## The formation energy, volume per atom and density of crystals that contain oxygen from calculation

We calculated the formation energy, volume per atom and density of 9 crystals that contain oxygen with PBE, using Quantum ESPRESSO, and collected the results in the table below. The column for mean atomic mass followed from the composition alone and did not depend on the calculations.

```
crystal    structure  formation energy (eV/atom)  volume per atom (Å³)  mean atomic mass (u)  density (g/cm³)
V2ZnO4      I4_1/amd                       -2.04                10.660                 33.04             5.15
Ba2TiNbO6      Fm-3m                       -2.99                13.564                 51.14             6.26
ZrHf2VO8        Pmm2                       -3.04                10.922                 52.26             7.95
Y2ZrCdO6      P2_1/c                       -2.89                14.143                 47.74             5.61
HfW2SnO10         Cm                       -2.19                13.928                 58.92             7.02
ZnCdO2        Pmc2_1                       -1.19                14.492                 52.45             6.01
GeSn3O8           Cm                       -1.40                13.619                 46.40             5.66
Ba2I2O          Ibam                       -2.28                37.423                108.89             4.83
BaSrTi2O6       I4mm                       -3.11                12.878                 41.67             5.37
```

The mean atomic mass tended to rise with the volume per atom. Against this tendency, the volume per atom of GeSn3O8 (13.619 Å³) exceeded that of ZrHf2VO8 (10.922 Å³), while the mean atomic mass of GeSn3O8, at 46.40 u, was lower than that of ZrHf2VO8, at 52.26 u. The volume per atom ranged from 10.660 Å³ for V2ZnO4 to 37.423 Å³ for Ba2I2O. Averaged over the 3 crystals that contain barium, the volume per atom was 21.288 Å³. The remaining crystals averaged 12.961 Å³.